**Results for elemental crystals: elastic constant C11, elastic constant C12 and volume per atom**

Values of elastic constant C11, elastic constant C12 and volume per atom were calculated for 8 elemental crystals using vdW-DF2 in SIESTA 5.4.2 and are tabulated here.

| crystal | structure | C11 (GPa) | C12 (GPa) | volume per atom (Å³) |
|---|---|---|---|---|
| W | bcc | 469.4 | 188 | 16.978 |
| Ta | bcc | 240.9 | 154 | 19.075 |
| Si | diamond | 136.0 | 42 | 21.662 |
| Mg | hcp | 59.8 | 24 | 22.858 |
| Mg | bcc | 26.7 | 34 | 22.646 |
| Sr | bcc | 26.1 | 13 | 51.026 |
| Sr | fcc | 18.0 | 19 | 50.269 |
| Li | fcc | 17.1 | 14 | 19.155 |

In general, a higher elastic constant C12 goes with a smaller volume per atom in this table. One exception is Mg (hcp) compared with Li. Its elastic constant C12 of 24 GPa exceeds the 14 GPa of Li, while its volume per atom of 22.858 Å³ is larger than the 19.155 Å³ of Li.